**Calculated maximum zone-centre phonon frequency without LO shift and volume per atom of crystals that contain thallium**

The maximum zone-centre phonon frequency without LO shift and volume per atom of 9 crystals that contain thallium were computed with VASP 6.6.1, using r2SCAN, and are shown in the following table.

```
crystal       structure  max. phonon at Γ, no LO shift (cm⁻¹)  volume per atom (Å³)
KTlI2             P-3m1                                 115.4                44.454
TlBiTe2            R-3m                                 110.7                35.681
CaTlBi     half-Heusler                                 118.1                34.929
GaTlSb2           P-4m2                                 207.6                32.909
Tl2PdCl4         P4/mmm                                 314.2                30.770
YTlS2              R-3m                                 271.5                26.212
InTlS2           I4/mcm                                 336.7                26.127
TlAsS2             R-3m                                 265.0                22.908
TlCu2BSe4           I-4                                 511.9                21.094
```

No crystal in the table exceeds the volume per atom of KTlI2, which is 44.454 Å³, and none falls below that of TlCu2BSe4, which is 21.094 Å³. There is a tendency for the maximum zone-centre phonon frequency without LO shift to be lower when the volume per atom is larger. The tendency does not hold for Tl2PdCl4 and TlAsS2. With 30.770 Å³ against 22.908 Å³, Tl2PdCl4 has the larger volume per atom, but with 314.2 cm⁻¹ against 265.0 cm⁻¹, its maximum zone-centre phonon frequency without LO shift is higher. If we separate the 3 crystals that contain sulfur from the rest, their mean volume per atom is 25.082 Å³, against 33.306 Å³ for the rest.